## Electron affinity, ionisation energy and band gap in single layers that contain sulfur, computed values

Below are 12 single layers that contain sulfur. We calculated their electron affinity, ionisation energy and band gap with PBEsol, using GPAW 26.7.0. The structures used here come from an earlier relaxation with PBE, which is another method.

```
crystal,electron affinity (eV),ionisation energy (eV),band gap (eV)
Al3Se2S,4.03,5.947,1.913
GeS,3.50,5.159,1.663
In3Se2S,4.65,6.064,1.407
Ga3Se2S,4.04,5.948,1.912
FeAu2SiS4,4.41,4.617,0.207
Zr2Hf2Se3S5,5.29,6.005,0.714
Ge4TeS3,3.42,4.566,1.146
Hf2TiSeS5,5.56,5.947,0.387
Hf2SnSeS5,5.58,6.292,0.710
VReS4,4.56,5.695,1.134
PtSnS4,4.93,6.194,1.269
TaReS4,4.52,5.697,1.176
```

Crystals with a larger electron affinity tend to have a higher ionisation energy as well. Not all crystals follow it. Hf2TiSeS5 has a larger electron affinity than In3Se2S, 5.56 eV versus 4.65 eV. Its ionisation energy, however, is lower: 5.947 eV versus 6.064 eV. Compare VReS4 with Ga3Se2S as well. The electron affinity is 4.56 eV for VReS4 and 4.04 eV for Ga3Se2S. So VReS4 has the larger electron affinity. But the ionisation energy of VReS4 (5.695 eV) is lower than that of Ga3Se2S (5.948 eV). This is a further exception.